Listed below are the calculated volume per atom and elastic constant C33 of 12 crystals that contain nitrogen. All values come from SevenNet-l3i5 calculations carried out in SevenNet.

| crystal | volume per atom (Å³) | C33 (GPa) |
|---|---|---|
| Al3P2N (I-4m2) | 16.346 | 107.81 |
| AlIn3N4 (P3m1) | 14.694 | 248.31 |
| Ti6NO (P-31c) | 13.909 | 249.76 |
| Ga3In2N5 (R3m) | 13.457 | 299.29 |
| Sc5AlN6 (P31m) | 13.005 | 204.08 |
| TaMoN (P3m1) | 12.772 | 439.04 |
| Zr4TaV3C4N4 (P3m1) | 11.388 | 566.22 |
| Zr3WMo2N6 (P3m1) | 11.331 | 558.97 |
| HfCrN2 (P-6) | 11.050 | 423.94 |
| ZrHfAlN3 (P3m1) | 10.914 | 419.84 |
| Ta5WN6 (P-31m) | 10.813 | 775.66 |
| Ti2NbCr2N5 (R3m) | 9.543 | 321.42 |

Among these crystals, the volume per atom of Al3P2N is the largest, at 16.346 Å³. That of Ti2NbCr2N5 is the smallest, at 9.543 Å³. As a general tendency, the volume per atom is smaller where the elastic constant C33 is higher. The tendency does not hold for every pair. For Zr4TaV3C4N4, the elastic constant C33 is higher than for Ti2NbCr2N5 (566.22 GPa and 321.42 GPa), but the volume per atom is larger (11.388 Å³ and 9.543 Å³). For the 4 crystals that contain aluminium, the volume per atom averages 13.740 Å³. The other crystals average 11.783 Å³.